Crystals that contain thallium: Young's modulus and formation energy

The table below lists the Young's modulus and formation energy of 9 crystals that contain thallium. All values were calculated with PBEsol in SIESTA 5.4.2.

\begin{tabular}{lrrr}
\hline
crystal & structure & Young's modulus (GPa) & formation energy (eV/atom) \\
\hline
NaLi2TlTe3 & P4/mmm & 23.65 & -0.50 \\
CsTlI3 & cubic perovskite & 19.07 & -1.27 \\
Na3TlTe3 & Pm-3m & 14.07 & -0.51 \\
Li3TlTe3 & Pm-3m & 28.12 & -0.50 \\
TlSbPBr & R3m & 42.33 & -0.32 \\
NaTl3 & Cu3Au type & 24.36 & -0.08 \\
LaTl3 & Cu3Au type & 57.89 & -0.37 \\
LiTlGeF6 & F-43m & 21.05 & -2.44 \\
TlAgGeF6 & F-43m & 18.51 & -1.99 \\
\hline
\end{tabular}

Of all crystals in the table, NaTl3 has the highest formation energy, -0.08 eV/atom, while LiTlGeF6 has the lowest formation energy, -2.44 eV/atom. A higher formation energy mostly goes with a higher Young's modulus in this table, but not in every case. An exception to this tendency is formed by Na3TlTe3 and LiTlGeF6. The formation energy of Na3TlTe3 is higher (-0.51 eV/atom against -2.44 eV/atom), yet its Young's modulus (14.07 GPa) is lower than that of LiTlGeF6 (21.05 GPa). A second case of this kind is given by NaTl3 and LaTl3. The formation energy is -0.08 eV/atom for NaTl3 and -0.37 eV/atom for LaTl3, so it is higher for NaTl3. The Young's modulus, however, is 24.36 GPa for NaTl3 and 57.89 GPa for LaTl3, which means that it is lower for NaTl3. When the mean formation energy is taken separately, -0.36 eV/atom is obtained for the 3 crystals that contain sodium and -1.15 eV/atom for the others.